Comparison of crystals that contain oxygen by density and band gap

The density and band gap of 7 crystals that contain oxygen follow, all computed in CP2K 2026.2 with PBE+D3.

| crystal | structure | density (g/cm³) | band gap (eV) |
|---|---|---|---|
| Li3BrO | Pm-3m | 3.2 | 4.6 |
| GaIn3O6 | R3 | 6.9 | 1.1 |
| MgIn2GeO6 | R3 | 6.1 | 1.8 |
| SiO2 | P3_121 | 2.7 | 6.3 |
| AgBiO2 | Pmc2_1 | 8.9 | 0.6 |
| AuHg3O2 | Pmma | 11.9 | 0.0 |
| MgCd5O6 | Cm | 5.9 | 0.2 |

Crystals with a higher density tend to have a smaller band gap. Exceptions exist, among them GaIn3O6 and MgCd5O6. The density of GaIn3O6 is higher (6.9 g/cm³ versus 5.9 g/cm³), while its band gap is larger (1.1 eV versus 0.2 eV). Of all entries, AuHg3O2 has the highest density, 11.9 g/cm³, and SiO2 the lowest, 2.7 g/cm³.

PBE+D3 usually underestimates band gaps compared with measurement.